**Crystals that contain hafnium and their density and mean nearest-neighbour distance**

Below are density and mean nearest-neighbour distance of 8 crystals that contain hafnium, calculated with PET-OMat-S using UPET. The mean atomic mass follows directly from each formula and is not a result of the calculations.

| crystal | density (g/cm³) | mean atomic mass (u) | mean nearest-neighbour distance (Å) |
|---|---|---|---|
| Ba3Mg2Hf3Sb10 (Amm2) | 7.25 | 123.0 | 3.01 |
| HfSnS4 (I-4m2) | 4.51 | 70.9 | 2.54 |
| Hf3TiN4 (Pmm2) | 11.83 | 79.9 | 2.23 |
| HfW2CN2 (P3m1) | 14.86 | 97.7 | 2.18 |
| Hf3TiO8 (Pmmm) | 9.35 | 59.3 | 2.15 |
| Zr3HfO8 (C2/m) | 6.18 | 48.3 | 2.10 |
| RbScHf2O6 (Amm2) | 6.84 | 58.3 | 2.10 |
| Zr2HfMoO8 (P-4m2) | 7.28 | 48.7 | 2.10 |

As a rule, the entries with a larger mean nearest-neighbour distance are also those with a higher mean atomic mass. HfSnS4 and HfW2CN2 go against this: HfSnS4 has the larger mean nearest-neighbour distance of the two (2.54 Å against 2.18 Å), yet its mean atomic mass is lower, 70.9 u against 97.7 u.